In VASP, with PBEsol, the mean nearest-neighbour distance, density and formation energy were calculated for 19 crystals that contain cerium, and the table reports the results. Unlike the other columns, the mean atomic mass comes from the formula rather than from the calculations.

\begin{tabular}{lrrrr}
\hline
crystal & mean nearest-neighbour distance (Å) & density (g/cm³) & mean atomic mass (u) & formation energy (eV/atom) \\
\hline
Sr2CeWS6 (P4/mmm) & 2.6332 & 4.71 & 69.16 & -1.24 \\
CeAuSn (P6\_3mc) & 2.8916 & 10.54 & 151.93 & -0.71 \\
CeYO3 (P3m1) & 2.2998 & 6.53 & 55.40 & -3.47 \\
CeGa2 (P6/mmm) & 2.6883 & 7.31 & 93.19 & -0.58 \\
Ba2CeCrS6 (P4/mmm) & 2.6023 & 4.39 & 65.91 & -1.41 \\
Ce2SnPbO6 (R3) & 2.2436 & 7.19 & 70.21 & -2.45 \\
CeAlSi (I4\_1md) & 2.6606 & 5.19 & 65.06 & -0.56 \\
CeAuSb2 (P4/nmm) & 3.0043 & 10.12 & 145.15 & -0.71 \\
La2CeH9 (P-3m1) & 2.3316 & 5.83 & 35.58 & -0.60 \\
LaCeSb2Te2 (P4mm) & 3.1501 & 7.41 & 129.62 & -1.22 \\
Ce2YScO6 (P3m1) & 2.2300 & 6.27 & 51.01 & -3.42 \\
LaCe7 (Fm-3m) & 3.2650 & 9.44 & 139.97 & 0.04 \\
Ce2SbO2 (I4/mmm) & 2.5258 & 7.40 & 86.80 & -2.68 \\
CeTiS2 (R-3m) & 2.5648 & 5.82 & 63.03 & -1.70 \\
BaNaCeSbO6 (F-43m) & 2.2098 & 5.83 & 51.82 & -2.50 \\
CeHfO4 (C2/c) & 2.0753 & 8.49 & 63.77 & -3.55 \\
CeNiSn (Pnma) & 2.6675 & 8.65 & 105.84 & -0.59 \\
LaCeAu2Bi2Sb2 (Pmm2) & 3.0546 & 10.91 & 166.81 & -0.69 \\
CeSnO4 (C2/c) & 2.0810 & 6.95 & 53.80 & -2.57 \\
\hline
\end{tabular}

The formation energy and the mean nearest-neighbour distance tend to rise together: crystals with a higher formation energy mostly show a larger mean nearest-neighbour distance. Compare CeAlSi and LaCeSb2Te2. Although the formation energy of CeAlSi is higher (-0.56 eV/atom against -1.22 eV/atom), its mean nearest-neighbour distance (2.6606 Å) is smaller than the 3.1501 Å of LaCeSb2Te2. At 0.04 eV/atom, the formation energy of LaCe7 is the highest in the set. That of CeHfO4, -3.55 eV/atom, is the lowest. The 7 crystals that contain oxygen have a mean formation energy of -2.95 eV/atom, the others one of -0.83 eV/atom.